Calculations with PBE in Quantum ESPRESSO gave the mean nearest-neighbour distance and band gap for 9 crystals of four elements, which are tabulated below.

| crystal | structure | mean nearest-neighbour distance (Å) | band gap (eV) |
|---|---|---|---|
| SrYGaO4 | I4mm | 2.0765 | 3.8 |
| BaSrZr2O6 | Pmn2_1 | 2.2187 | 3.5 |
| ScAl2InN4 | P3m1 | 1.9614 | 1.6 |
| Mg2Cd2Te3Se | Amm2 | 2.7382 | 1.1 |
| GaInHgTe4 | I-4 | 2.7326 | 0.6 |
| AlNiCuRh | F-43m | 2.5452 | 0.0 |
| Sr2TlAgO4 | P4/mmm | 2.2505 | 0.0 |
| TiV2Si2C5 | R3m | 1.9269 | 0.0 |
| ZrTa3Nb4N8 | P3m1 | 2.2106 | 0.0 |

The calculations placed Mg2Cd2Te3Se at the top of the range in mean nearest-neighbour distance, with 2.7382 Å, and TiV2Si2C5 at the bottom, with 1.9269 Å. No clear relation between the band gap and the mean nearest-neighbour distance was found in this table.